Values of distance to the site's neighbours and change in volume per atom for a set of point defects in crystals that contain zinc

For 16 point defects in crystals that contain zinc, I calculated the distance to the site's neighbours and change in volume per atom with r2SCAN in VASP, and the results are in the table below.

```
crystal      crystal structure                      defect  mean distance to neighbours (Å)  change in volume (%)
ZnAl2O4                 spinel  Sn-doped, cell of 28 atoms                            2.154                  5.43
ScZnInO4                   R3m  Ga-doped, cell of 28 atoms                            1.913                  0.80
MgZnCdTe3                 P3m1  Bi-doped, cell of 36 atoms                            2.834                  0.24
ZnSnAs2                    R3m  Te-doped, cell of 28 atoms                            2.729                  2.62
Zn3Cd5Se4S4                 Cm                      10% Ga                            2.395                 -0.33
ZnHg2Te3                  Imm2                    6.67% Bi                            2.744                  0.16
BaZn2As2                I4/mmm  Te-doped, cell of 25 atoms                            2.805                  2.38
Na2TaZnO4                P-6m2                     6.25% N                            1.989                 -1.69
ZnCd6Te7                    Cm                    16.7% In                            2.952                  2.74
ZnCd4Se5                 I-4m2                        4% P                            2.494                 -0.55
ZnTe                    P6_422                    8.33% As                            2.446                 -2.12
Mg2ZnO3                   P3m1                    8.33% Al                            1.805                 -0.04
Zn4TeSe3                  P3m1                    16.7% Cl                            2.670                  2.93
MgZn5O6                   C222   S-doped, cell of 24 atoms                            2.232                  4.37
Mg2ZnCd3O6                  Cm  Ag-doped, cell of 24 atoms                            2.184                 -1.34
Mg7ZnO8                   P2/m                    6.25% Cl                            2.364                  7.02
```

For these crystals, the distance to the site's neighbours does not follow the change in volume per atom in any obvious way. The largest change in volume per atom belongs to Mg7ZnO8 with 6.25% Cl (7.02 %), while ZnTe with 8.33% As has the smallest (-2.12 %).